The table lists the lattice parameter b and mean nearest-neighbour distance of 14 crystals of space group P2/m that contain sulfur, calculated with PET-OMAD-S in UPET. The mean atomic mass is given for reference. It comes from the formula, not from the calculations.

\begin{tabular}{lrrr}
\hline
crystal & mean atomic mass (u) & b (Å) & mean nearest-neighbour distance (Å) \\
\hline
Li2ScTaS4 & 46.00 & 3.455 & 2.5144 \\
Mg2ZnCu3S6 & 41.42 & 3.505 & 2.3895 \\
Mg2ZnGe3S6 & 43.69 & 3.707 & 2.6043 \\
Mg2ZnCd3S6 & 53.63 & 3.743 & 2.6136 \\
PtSnS4 & 73.67 & 3.747 & 2.4032 \\
Ge8Se5S3 & 67.00 & 3.873 & 2.7267 \\
Cd8Se5S3 & 86.89 & 3.926 & 2.7524 \\
PtSnTe2S2 & 105.52 & 3.932 & 2.5393 \\
MgSnPb4S6 & 97.01 & 4.052 & 2.8113 \\
Cd2Sn4Se3S3 & 86.06 & 4.073 & 2.8322 \\
MgSnPb4Se4S2 & 112.65 & 4.153 & 2.8837 \\
TaVS5 & 56.03 & 4.159 & 2.2932 \\
Pb8Se5S3 & 134.29 & 4.264 & 3.0025 \\
Sn4Te2SeS & 105.13 & 4.295 & 2.9769 \\
\hline
\end{tabular}

Sorting by lattice parameter b shows a tendency: a larger lattice parameter b is usually paired with a higher mean atomic mass. Compare TaVS5 and Cd8Se5S3. The lattice parameter b is 4.159 Å for TaVS5 and 3.926 Å for Cd8Se5S3, and the mean atomic mass is 56.03 u for TaVS5 and 86.89 u for Cd8Se5S3. The crystal with the larger lattice parameter b thus has the lower mean atomic mass, against the tendency. Likewise, Cd2Sn4Se3S3 and PtSnTe2S2 do not follow the tendency: although the lattice parameter b of Cd2Sn4Se3S3 (4.073 Å) is larger than that of PtSnTe2S2 (3.932 Å), the mean atomic mass of Cd2Sn4Se3S3 (86.06 u) is lower than that of PtSnTe2S2 (105.52 u).